### Calculated effective electron mass and effective hole mass for crystals of space group Cm

Here we collect 14 crystals of space group Cm. For each, the effective electron mass and effective hole mass were calculated with PBE, using CP2K. The crystal structures used here had been relaxed beforehand with r2SCAN.

<table>
<tr><th>crystal</th><th>electron mass (mₑ)</th><th>hole mass (mₑ)</th></tr>
<tr><td>Mg2Zn3CdO6</td><td>0.20</td><td>0.636</td></tr>
<tr><td>LaAl2Bi5O12</td><td>0.60</td><td>2.137</td></tr>
<tr><td>Mg2SiGeSn2O10</td><td>0.32</td><td>2.979</td></tr>
<tr><td>MgZnCdO3</td><td>0.18</td><td>0.562</td></tr>
<tr><td>NaLaZrHfO6</td><td>0.90</td><td>1.936</td></tr>
<tr><td>YAl4InN6</td><td>0.30</td><td>1.340</td></tr>
<tr><td>GaAlSb2</td><td>0.05</td><td>0.098</td></tr>
<tr><td>Y2ScAl8InN12</td><td>0.40</td><td>1.485</td></tr>
<tr><td>LaSc5Al2O12</td><td>3.45</td><td>2.206</td></tr>
<tr><td>AlGaSb4N6</td><td>1.04</td><td>1.777</td></tr>
<tr><td>AlGaIn4N6</td><td>0.08</td><td>0.201</td></tr>
<tr><td>Mg2ZnCd3O6</td><td>0.15</td><td>0.492</td></tr>
<tr><td>Al4In2SbAs3P2</td><td>0.11</td><td>0.199</td></tr>
<tr><td>Al2Ga3InN6</td><td>0.20</td><td>0.601</td></tr>
</table>

There is a general tendency for the effective electron mass to be larger in crystals whose effective hole mass is larger. Not every pair follows this. Although Mg2SiGeSn2O10 has a larger effective hole mass than AlGaSb4N6 (2.979 mₑ against 1.777 mₑ), its effective electron mass is smaller (0.32 mₑ against 1.04 mₑ). LaSc5Al2O12 has the largest effective electron mass of the table, 3.45 mₑ. At the other end is GaAlSb2, with 0.05 mₑ. The 3 crystals that contain lanthanum have a mean effective electron mass of 1.65 mₑ, while the others have a mean of 0.28 mₑ.